The table below lists the mean nearest-neighbour distances of 19 crystals that contain tantalum, as calculated with PBEsol in VASP 6.6.1. It should be kept in mind that the mean atomic mass follows from the formula alone and is not a computed result.

```
crystal,structure,mean nearest-neighbour distance (Å),mean atomic mass (u)
TaV2SbO10,P4,1.7641,40.33
LiTaO3,P4mm,1.9495,47.18
HfTa2NbO8,Pmmm,2.0277,63.44
TaVC2,P-6,2.0380,63.98
TaAlN2,P-6,2.0515,58.99
Ba2Sr3Ta2Nb2O15,P3m1,2.0672,55.22
TaGaO2,R-3m,2.1408,70.67
Sr3Hf2TaO9,P4/mmm,2.1943,62.99
Ta4MoC5,R-3m,2.2072,87.98
Ta3Nb5N8,P3m1,2.2138,69.96
TaN,NiAs type,2.2224,97.48
HfTaCN,P3m1,2.2520,96.36
TaVCo6,Cmme,2.4447,73.19
TaPtSi2,Pmn2_1,2.4951,108.05
Ta3VSi4,Pmmm,2.5578,88.27
TaNiSi2,P4/mmm,2.6131,73.95
Ta3Cu2,I4/mmm,2.6646,133.99
TaRuGe2,Heusler,2.6914,106.82
Ta3W,Fm-3m,2.8095,181.67
```

The largest mean nearest-neighbour distance in the table belongs to Ta3W (2.8095 Å), the smallest to TaV2SbO10 (1.7641 Å). On the whole, crystals with a higher mean atomic mass also have a larger mean nearest-neighbour distance. The tendency does not hold in every case. Compare TaN and TaNiSi2: the former has the higher mean atomic mass (97.48 u against 73.95 u), but its mean nearest-neighbour distance is smaller (2.2224 Å against 2.6131 Å). HfTa2NbO8 and Ba2Sr3Ta2Nb2O15 provide another counterexample. With 63.44 u against 55.22 u, HfTa2NbO8 has the higher mean atomic mass of the two, but its mean nearest-neighbour distance, 2.0277 Å, is smaller than the value of 2.0672 Å for Ba2Sr3Ta2Nb2O15.